# The change in volume per atom and maximum gap near the Fermi level of selected point defects in crystals that contain oxygen, as calculated

The data set covers 14 point defects in crystals that contain oxygen. For each of them the change in volume per atom and maximum gap near the Fermi level were calculated in GPAW with PBE, and the results are listed in the table.

```
crystal,crystal structure,defect,change in volume (%),max. gap near the Fermi level (eV)
BaSrTi2O6,R3m,16.7% Cl,12.166,1.785
KO,P-62m,"Cl-doped, cell of 36 atoms",7.075,2.460
HfO2,rutile,25% F,4.953,3.273
Na2TaNbO6,C2,16.7% Hg,4.453,1.962
Si3GeO8,C2/m,"Ag-doped, cell of 36 atoms",4.230,2.470
SiO2,I4_1/amd,25% N,3.279,4.181
MgZnO2,P3m1,"La-doped, −1% biaxial strain in the (0001) plane, cell of 36 atoms",2.702,1.637
ZrO2,Ccce,"25% Y, +1.5% biaxial strain in the (110) plane",2.574,4.213
Sr2CaO3,P-3m1,"16.7% N, −2.4% biaxial strain in the (0001) plane",1.785,1.642
ZrHf2TiO8,Pmm2,12.5% N,1.401,0.819
Au2O3,Fdd2,16.7% N,1.356,0.935
KIO3,P1,25% Si,1.351,2.987
WMoO6,P4mm,"F-doped, cell of 32 atoms",0.085,0.254
LaYO3,P-3m1,"Sc-doped, cell of 30 atoms",-1.300,3.813
```

The change in volume per atom ranges from -1.300 % for Sc-doped LaYO3 up to 12.166 % for BaSrTi2O6 with 16.7% Cl. The maximum gaps near the Fermi level do not follow the changes in volume per atom in any clear way across this set.